### Calculated densities of crystals that contain arsenic

Below are the densities of 13 crystals that contain arsenic. These were computed, not measured. We used r2SCAN+D3(BJ) as run in the unnamed plane-wave code. The mean atomic mass came from the formula alone, not from the calculations.

| crystal | structure | mean atomic mass (u) | density (g/cm³) |
|---|---|---|---|
| AgHgAsTe3 | Cc | 128 | 7.2 |
| In2SbAs | P3m1 | 107 | 5.6 |
| Sn6SbAs3 | R-3m | 106 | 5.6 |
| In2AsP | P-4m2 | 84 | 5.2 |
| Ga7As6P | R3 | 69 | 5.2 |
| Ge2As2O | Cmc2_1 | 62 | 5.0 |
| Ga2AsP | R3m | 61 | 4.8 |
| Mg2AsPSe6 | R3 | 63 | 4.3 |
| AlGa2BAs4 | Pmm2 | 60 | 4.1 |
| SbAsS3 | C2/m | 59 | 4.1 |
| AlGaAsP | Cm | 51 | 4.0 |
| Sn2AsPCl2 | Pm | 69 | 3.9 |
| Al7As6P | R3 | 48 | 3.6 |

AgHgAsTe3 had the highest density in the table, 7.2 g/cm³. Al7As6P had the lowest, 3.6 g/cm³. Density and mean atomic mass tended to rise together. A higher density usually came with a higher mean atomic mass. The tendency failed for Ga2AsP and Sn2AsPCl2. Ga2AsP had a higher density (4.8 g/cm³ against 3.9 g/cm³). But its mean atomic mass of 61 u was lower than the 69 u of Sn2AsPCl2. Why was Sn2AsPCl2 less dense than Ga2AsP despite its heavier atoms? Its atoms took up more room, 29.499 Å³ against 21.166 Å³. Density is mean atomic mass divided by volume per atom, so the volume settled it. The 3 crystals that contain aluminium had a mean density of 3.9 g/cm³. The others averaged 5.1 g/cm³.